The table lists the density of states near the Fermi level and substitution energy of 19 point defects in crystals that contain molybdenum, calculated with PBE in Quantum ESPRESSO.

| crystal | crystal structure | defect | DOS within 0.4 eV of the Fermi level (states/eV per atom) | substitution energy (eV) |
|---|---|---|---|---|
| TiAl5CoMo | P4/mmm | V-doped, cell of 32 atoms | 0.768 | 0.19 |
| MoSi2 | Fmmm | Mn-doped, +0.75% biaxial strain in the (110) plane, cell of 27 atoms | 0.191 | 1.04 |
| HfMoC | P3m1 | O-doped, cell of 27 atoms | 0.526 | -2.21 |
| MoB2 | P6_3/mmc | S-doped, cell of 48 atoms | 0.315 | 6.19 |
| NbMoCN | P3m1 | B-doped, cell of 36 atoms | 0.383 | 0.12 |
| VMoN2 | P-3m1 | Ti-doped, cell of 32 atoms | 0.447 | -2.35 |
| Al5CuWMo | P4/mmm | Ta-doped, cell of 32 atoms | 0.198 | 0.14 |
| Ti3Al2MoN2 | P3m1 | O-doped, cell of 32 atoms | 0.523 | -1.17 |
| WMoN2 | P6_3/mmc | Zr-doped, cell of 32 atoms | 0.402 | -2.69 |
| TaMoN | P4/nmm | O-doped, cell of 24 atoms | 0.287 | -0.73 |
| NbWMoC3 | P3m1 | N-doped, cell of 24 atoms | 0.333 | -1.70 |
| Ba2FeMoO6 | Fm-3m | V-doped, cell of 40 atoms | 0.185 | -0.73 |
| NbAl6Mo | P4/mmm | Si-doped, cell of 32 atoms | 0.360 | 0.37 |
| AlMo6Si | Pm-3 | Ge-doped, cell of 32 atoms | 0.485 | 0.62 |
| Ti2MoSi6 | C222 | Fe-doped, cell of 36 atoms | 0.367 | 1.41 |
| Zr4MoC5 | R-3m | W-doped, cell of 30 atoms | 0.283 | 2.04 |
| Mo3Si | Pm-3n | Zn-doped, cell of 32 atoms | 0.492 | 1.09 |
| Al4RuMo | Cmmm | Zn-doped, cell of 36 atoms | 0.831 | 0.90 |
| ZrMoN2 | P-6m2 | Cl-doped, cell of 36 atoms | 0.485 | 3.36 |

S-doped MoB2 has the highest substitution energy in the table, 6.19 eV, and Zr-doped WMoN2 the lowest substitution energy, -2.69 eV. No clear trend connects substitution energy with density of states near the Fermi level in this table. The substitution energy averages -1.42 eV among the 3 crystals that contain tungsten and 0.63 eV among the rest. The defects are neutral, and their energies are for atoms exchanged with the pure elements.